**Table of minimum direct gaps for crystals that contain potassium**

The following minimum direct gaps of 15 crystals that contain potassium come from calculations I ran in GPAW with PBEsol+D3(BJ). The crystal structures were relaxed beforehand with PBE. Note on the table: the mean atomic mass is taken from the formula and is not a calculated quantity. I cannot tell from these calculations whether every crystal listed can be made, and some are known only on paper.

| crystal | structure | mean atomic mass (u) | minimum direct gap (eV) |
|---|---|---|---|
| KBe2BO3F2 | R32 | 17.1 | 6.0 |
| KTlF4 | I4/mcm | 53.2 | 2.4 |
| RbKAu6S4 | Cm | 119.6 | 1.4 |
| KBe2BCl2O3 | R32 | 20.8 | 5.6 |
| K2S3 | Cmc2_1 | 34.9 | 1.3 |
| KGaF4 | I4/mcm | 30.8 | 4.7 |
| KInF4 | I4/mcm | 38.3 | 3.3 |
| CsKAu2 | P4/mmm | 141.5 | 1.4 |
| KNaTe | Pnma | 63.2 | 1.9 |
| KAuF4 | I4/mcm | 52.0 | 2.4 |
| K2CuBiBr6 | Fm-3m | 83.0 | 1.4 |
| KLi2AuO2 | I4mm | 47.0 | 3.1 |
| KLaSn2O6 | Fm-3m | 51.1 | 1.0 |
| K2CuBiI6 | Fm-3m | 111.2 | 1.0 |
| K2CuBiCl6 | Fm-3m | 56.3 | 1.7 |

On the whole, the minimum direct gap falls as the mean atomic mass rises, though not for every pair. KTlF4 goes against this. Its mean atomic mass is higher than that of K2S3 (53.2 u against 34.9 u), yet its minimum direct gap is larger (2.4 eV against 1.3 eV).